# Computed surface energy, density of states near the Fermi level, work function and maximum atomic spin moment of films with (0001) faces

For 7 films with (0001) faces, the surface energy, density of states near the Fermi level, work function and maximum atomic spin moment given below were computed with VASP 6.6.1 at the PBEsol level.

```
crystal      crystal structure    film  surface energy (J/m²)  DOS within 0.2 eV of the Fermi level (states/eV per atom)  work function (eV)  max. spin moment of an atom (μB)
Ni(0001)                   hcp  12.1 Å                  2.209                                                      2.007                 5.2                               0.7
Co3W(0001)            P6_3/mmc   4.0 Å                  2.992                                                      1.139                 5.1                               0.8
Co3Mo(0001)           P6_3/mmc   4.0 Å                  2.891                                                      1.280                 5.1                               0.8
VGe2(0001)              P6_222   8.8 Å                  1.763                                                      0.806                 4.3                               1.3
Co(0001)                   hcp  11.9 Å                  2.525                                                      0.861                 5.1                               1.7
Fe3Ge(0001)           P6_3/mmc   8.3 Å                  1.895                                                      0.797                 4.8                               2.3
GaFe3(0001)           P6_3/mmc   4.1 Å                  2.132                                                      1.201                 4.9                               2.4
```

With some exceptions, the crystals with a larger work function also show a higher surface energy. One departure from the trend concerns Ni(0001) and Co3W(0001): the work function of Ni(0001) is larger (5.2 eV versus 5.1 eV), yet its surface energy (2.209 J/m²) is lower than that of Co3W(0001) (2.992 J/m²). Among the crystals considered, Co3W(0001) has the highest surface energy (2.992 J/m²), while VGe2(0001) has the lowest (1.763 J/m²).